Calculated band gaps of crystals that contain copper

The band gaps of 8 crystals that contain copper were computed with VASP, using SCAN, and are shown in the following table. Structural relaxation was done beforehand, with HSE06. The mean atomic mass column needs no calculation, since it follows from the formula alone.

```
crystal    structure  band gap (eV)  mean atomic mass (u)
Cu2HgGeS4      I-42m            0.3                  66.1
GaCuSe2         R-3m            0.4                  72.8
GaCuSe2        I-42d            0.4                  72.8
NbCuN2          R-3m            0.6                  46.1
GaCuS2          R-3m            0.9                  49.3
Zn2InCuS4      I-42m            1.1                  54.7
V2CuO6           P-1            1.7                  29.0
AlCu2BS4         I-4            2.2                  36.6
```

The largest band gap in the table belongs to AlCu2BS4, at 2.2 eV. The smallest belongs to Cu2HgGeS4, at 0.3 eV. In most cases, the crystals with a higher mean atomic mass are those with a smaller band gap. One exception is Zn2InCuS4. Its mean atomic mass is higher than that of NbCuN2 (54.7 u against 46.1 u), and still its band gap, at 1.1 eV, is larger than that of NbCuN2, at 0.6 eV.